Table of density, Debye temperature, Poisson's ratio and estimated Vickers hardness for crystals of space group Imm2

In UPET, we ran PET-OMat-S calculations on 6 crystals of space group Imm2. The table holds the resulting density, Debye temperature, Poisson's ratio and estimated Vickers hardness.

```
crystal     density (g/cm³)  elastic Debye temperature (K)  Poisson's ratio  estimated Vickers hardness (GPa)
Si5Sn                  3.18                         457.26           0.2342                              7.36
GaIn2As2P              5.02                         273.19           0.2663                              4.58
InB2Sb3                6.01                         291.76           0.2605                              5.72
In7As2P3N2             5.34                         279.79           0.2926                              4.74
Al2InAs2N              4.55                         351.99           0.2969                              5.72
Si3Ge7                 4.34                         387.95           0.2026                              7.31
```

In most cases, the crystals whose density is higher are those whose Debye temperature is lower. InB2Sb3 and GaIn2As2P go against this tendency. The density is 6.01 g/cm³ for InB2Sb3 and 5.02 g/cm³ for GaIn2As2P, so it is higher for InB2Sb3, but the Debye temperature of InB2Sb3 is higher: 291.76 K compared with 273.19 K.